The band gap, maximum zone-centre phonon frequency without LO shift and mean nearest-neighbour distance of crystals that contain zinc

For 7 crystals that contain zinc, the table gives the band gap, maximum zone-centre phonon frequency without LO shift and mean nearest-neighbour distance. These are calculated values, obtained with PBE in Quantum ESPRESSO 7.5.

```
crystal             band gap (eV)  max. phonon at Γ, no LO shift (cm⁻¹)  mean nearest-neighbour distance (Å)
ZnCO3 (R-3c)                  3.6                               1369.90                                 1.47
ZnGeN2 (R-3m)                 0.7                                604.92                                 2.10
ZnCd2S3 (I-4m2)               1.2                                291.77                                 2.47
ZnCd3S4 (P-43m)               1.2                                282.32                                 2.45
MnZn (CsCl type)              0.0                                232.46                                 2.62
TiZn (CsCl type)              0.0                                224.33                                 2.72
ZnPt3 (Cu3Au type)            0.0                                186.12                                 2.78
```

In general, crystals with a larger mean nearest-neighbour distance have a lower maximum zone-centre phonon frequency without LO shift, although the relation is only approximate. Compare ZnCd2S3 and ZnCd3S4. The mean nearest-neighbour distance is larger for ZnCd2S3 (2.47 Å against 2.45 Å), but the maximum zone-centre phonon frequency without LO shift of ZnCd2S3 is higher (291.77 cm⁻¹ against 282.32 cm⁻¹), contrary to the trend. The maximum zone-centre phonon frequency without LO shift is highest for ZnCO3, with 1369.90 cm⁻¹, and lowest for ZnPt3, with 186.12 cm⁻¹.